Results for crystals of space group P6_3/mmc that contain nitrogen: density of states near the Fermi level, mean nearest-neighbour distance and lattice parameter c

For 6 crystals of space group P6_3/mmc that contain nitrogen, density of states near the Fermi level, mean nearest-neighbour distance and lattice parameter c were calculated with LDA in VASP 6.6.1 and are given in the table.

```
crystal  DOS within 0.2 eV of the Fermi level (states/eV per atom)  mean nearest-neighbour distance (Å)   c (Å)
CrN                                                          0.653                                 1.98  10.172
NbN                                                          0.509                                 2.20  11.246
MoN                                                          0.371                                 2.14  11.255
NbMoN2                                                       0.311                                 2.15  11.427
WN                                                           0.311                                 2.15  11.440
Nb2AlN                                                       0.280                                 2.34  14.234
```

Where the density of states near the Fermi level was higher, the lattice parameter c was mostly smaller. At the top of the range in density of states near the Fermi level stood CrN with 0.653 states/eV per atom, and at the bottom Nb2AlN with 0.280 states/eV per atom.